## Calculated Debye temperature, shear modulus, band gap and longitudinal speed of sound of crystals of space group P4/mmm

This table gives the Debye temperature, shear modulus, band gap and longitudinal speed of sound of 9 crystals of space group P4/mmm. All values were calculated with PBEsol using VASP.

| crystal | elastic Debye temperature (K) | shear modulus (GPa) | band gap (eV) | longitudinal speed of sound (km/s) |
|---|---|---|---|---|
| CsKI2 | 107 | 4.92 | 3.68 | 2.226 |
| SnPbF4 | 244 | 22.98 | 3.16 | 4.037 |
| RbCu4S3 | 271 | 23.23 | 0.00 | 3.990 |
| Ba2SO | 273 | 30.34 | 1.53 | 4.375 |
| LuBi2BrO4 | 282 | 43.42 | 1.21 | 3.843 |
| Rb2Hf2O5 | 336 | 45.35 | 1.86 | 4.737 |
| LiMg | 437 | 16.79 | 0.00 | 6.103 |
| Al3Co2Ir | 530 | 121.10 | 0.00 | 6.426 |
| LuTiN2 | 642 | 178.19 | 0.00 | 7.116 |

RbCu4S3 and Ba2SO have nearly the same Debye temperature (271 K and 273 K), but clearly different band gaps (0.00 eV and 1.53 eV). In general, the band gap is smaller where the Debye temperature is higher, though not in every case. For Rb2Hf2O5 and RbCu4S3, the trend is reversed: Rb2Hf2O5 has the higher Debye temperature of the two (336 K and 271 K), but the band gap of Rb2Hf2O5 (1.86 eV) is larger than that of RbCu4S3 (0.00 eV).

Band gaps calculated with PBEsol are usually smaller than measured ones.